The table lists density of states near the Fermi level, density and mean nearest-neighbour distance for 12 crystals that contain tantalum, calculated with LDA in the unnamed plane-wave code. Mean atomic masses are taken from the formulas, not from the calculations.

| crystal | DOS within 0.2 eV of the Fermi level (states/eV per atom) | density (g/cm³) | mean atomic mass (u) | mean nearest-neighbour distance (Å) |
|---|---|---|---|---|
| BaTaS3 (P6_3/mmc) | 0.279 | 6.33 | 82.9 | 2.634 |
| TaVSi2As2 (P4mm) | 0.250 | 8.30 | 73.0 | 2.527 |
| TaRuO4 (Cmmm) | 0.630 | 8.86 | 57.7 | 1.982 |
| TaVC2 (P6_3mc) | 0.584 | 9.07 | 64.0 | 1.973 |
| YTaC2 (R-3m) | 0.171 | 9.69 | 73.5 | 2.278 |
| TaP (P-62m) | 0.353 | 10.23 | 106.0 | 2.402 |
| TiTaC2 (P4/mmm) | 0.290 | 10.23 | 63.2 | 2.167 |
| Ta2Nb4C3 (Cm) | 0.380 | 10.51 | 85.5 | 2.165 |
| Ta3Nb2N5 (Amm2) | 0.079 | 12.69 | 79.9 | 2.195 |
| TaC (P-62m) | 0.622 | 13.72 | 96.5 | 2.141 |
| TaC (rock salt) | 0.308 | 14.90 | 96.5 | 2.207 |
| Ta2N (P-31m) | 0.346 | 16.20 | 125.3 | 2.124 |

In most cases, the mean nearest-neighbour distance decreases as the density of states near the Fermi level increases. BaTaS3 departs from this. Its density of states near the Fermi level is higher than that of Ta3Nb2N5 (0.279 states/eV per atom against 0.079 states/eV per atom), yet its mean nearest-neighbour distance is larger (2.634 Å against 2.195 Å). The mean nearest-neighbour distance is largest for BaTaS3, at 2.634 Å, and smallest for TaVC2, at 1.973 Å.